### Crystals of space group P4/mmm that contain aluminium and their calculated density, mean nearest-neighbour distance and formation energy

For 15 crystals of space group P4/mmm that contain aluminium, the density, mean nearest-neighbour distance and formation energy listed here were obtained from calculations with MACE-MPA-0, carried out in MACE. The mean atomic mass given in the table is determined by the composition alone and does not derive from the calculations.

```
crystal      density (g/cm³)  mean atomic mass (u)  mean nearest-neighbour distance (Å)  formation energy (eV/atom)
La2YAlO6                 6.0                 48.97                                2.122                      -3.218
AlRuBi2O6                9.0                 64.20                                2.073                      -1.515
Al6RhIr5                12.5                102.16                                2.602                      -0.981
TiAlRu2                  8.2                 69.25                                2.636                      -0.752
Al2CoNi                  6.0                 42.90                                2.484                      -0.626
Al2Pd9Ge                 9.9                 90.36                                2.765                      -0.535
TaAl2Rh                  9.2                 84.46                                2.755                      -0.460
Al3FeCo4                 6.6                 46.57                                2.461                      -0.449
Gd2Al4Ga4Co              6.3                 69.11                                2.750                      -0.445
TiAl                     3.8                 37.42                                2.813                      -0.415
La2AlCu                  5.9                 92.09                                3.199                      -0.246
Al4CoCu                  4.1                 38.40                                2.458                      -0.238
TiAl3                    3.3                 32.20                                2.809                      -0.185
Al5Ag                    4.0                 40.46                                2.851                      -0.009
Zr2TaAlW4               13.3                140.72                                2.827                       0.191
```

Taken as a whole, the table shows a higher formation energy for crystals whose mean nearest-neighbour distance is larger. Compare Al2Pd9Ge and Al4CoCu: the mean nearest-neighbour distance is larger for Al2Pd9Ge (2.765 Å against 2.458 Å), whereas the formation energy of Al2Pd9Ge is lower (-0.535 eV/atom against -0.238 eV/atom). This does not follow the tendency. The mean nearest-neighbour distance ranges from 2.073 Å for AlRuBi2O6 to 3.199 Å for La2AlCu.